## Calculated electron affinity and ionisation energy for films that contain titanium

Each row is one of 9 films that contain titanium. The columns give the electron affinity and ionisation energy. These are calculated values (LDA, VASP 6.6.1).

| crystal | crystal structure | film | electron affinity (eV) | ionisation energy (eV) |
|---|---|---|---|---|
| TiSiO4(010) | Cmmm | 9.4 Å | 7.13 | 7.7 |
| ZrTi3O8(100) | Cmmm | 9.7 Å | 6.10 | 7.6 |
| HfTiO4(100) | P-42_1m | 7.0 Å | 5.26 | 7.8 |
| ZrTiO4(100) | P2_1 | 9.7 Å | 5.06 | 7.6 |
| TiZnMoO6(010) | Cm | 3.7 Å | 4.79 | 7.6 |
| TiSnO4(100) | I-4m2 | 7.6 Å | 4.60 | 7.4 |
| TiBrCl(100) | P4/nmm | 11.0 Å | 3.99 | 4.1 |
| Sr2HfTiO6(100) | I4/m | 11.1 Å | 3.54 | 6.6 |
| NaTiAsCl(11-20) | R3m | 7.0 Å | 3.36 | 3.4 |

Of all crystals in the table, TiSiO4(010) has the largest electron affinity (7.13 eV). NaTiAsCl(11-20) has the smallest electron affinity (3.36 eV). Crystals with a higher ionisation energy tend to have a larger electron affinity as well. Take HfTiO4(100) and TiSiO4(010). The ionisation energy of HfTiO4(100) is higher (7.8 eV vs. 7.7 eV), but its electron affinity is smaller (5.26 eV vs. 7.13 eV). This goes against the trend. The ionisation energy of TiSiO4(010) is 7.7 eV. That of TiZnMoO6(010) is 7.6 eV, almost the same. Still, their electron affinity values differ clearly: 7.13 eV and 4.79 eV.